# How zirconium interstitials compare in defect formation energy and gap between filled and empty levels

This table gathers 6 zirconium interstitials and gives the defect formation energy and gap between filled and empty levels of each, as PBE predicts them in VASP.

| crystal | crystal structure | defect | defect formation energy (eV) | gap between filled and empty levels (eV) |
|---|---|---|---|---|
| ZrHf3O8 | Pmm2 | Zr interstitial, cell of 25 atoms | 3.8 | 1.03 |
| ZrHfO4 | P-4m2 | Zr interstitial, cell of 25 atoms | 3.7 | 0.92 |
| ZrTiPb2O6 | I4mm | Zr interstitial, cell of 31 atoms | 1.1 | 0.38 |
| Zr2HfTiO8 | I-4 | Zr interstitial, cell of 25 atoms | 2.3 | 0.21 |
| ZrO2 | Pbcn | Zr interstitial, cell of 25 atoms | 3.7 | 0.02 |
| ZrPtSi | Pnma | Zr interstitial, cell of 25 atoms | 7.9 | 0.00 |

In these crystals, the defect formation energy does not follow the gap between filled and empty levels in any clear way. No crystal here has a defect formation energy above that of the Zr interstitial in ZrPtSi, 7.9 eV, and none falls below that of the Zr interstitial in ZrTiPb2O6, 1.1 eV. The defects carry no charge. Their energies treat atoms as exchanged with the pure elements.